## Volume per atom and density of crystals of three elements

In this section we compare 8 crystals of three elements. With PBEsol in GPAW, we calculate their volume per atom and density, which the table lists. The mean atomic mass does not come from the calculations. It follows directly from the chemical formula.

| crystal | structure | volume per atom (Å³) | density (g/cm³) | mean atomic mass (u) |
|---|---|---|---|---|
| NaZnGa8 | C2/m | 19.5 | 5.514 | 64.6 |
| Mg2TiO4 | P-3m1 | 11.4 | 3.354 | 22.9 |
| ZrNbO4 | R-3m | 10.4 | 6.604 | 41.4 |
| NbV2C | Cmcm | 11.6 | 7.379 | 51.7 |
| B6PN5 | P31m | 6.8 | 3.389 | 13.8 |
| Al6CuRu2 | C2/m | 13.9 | 5.695 | 47.5 |
| ZnGeO3 | Cm | 10.9 | 5.650 | 37.2 |
| GeSn6C5 | Pmm2 | 17.5 | 6.676 | 70.4 |

Crystals with a higher mean atomic mass tend to have a larger volume per atom as well. Compared with Mg2TiO4, ZrNbO4 goes against the trend. It has a higher mean atomic mass, 41.4 u instead of 22.9 u, and still its volume per atom of 10.4 Å³ is smaller than the 11.4 Å³ of Mg2TiO4. Of all the crystals here, NaZnGa8 shows the largest volume per atom, at 19.5 Å³, while B6PN5 shows the smallest volume per atom, at 6.8 Å³.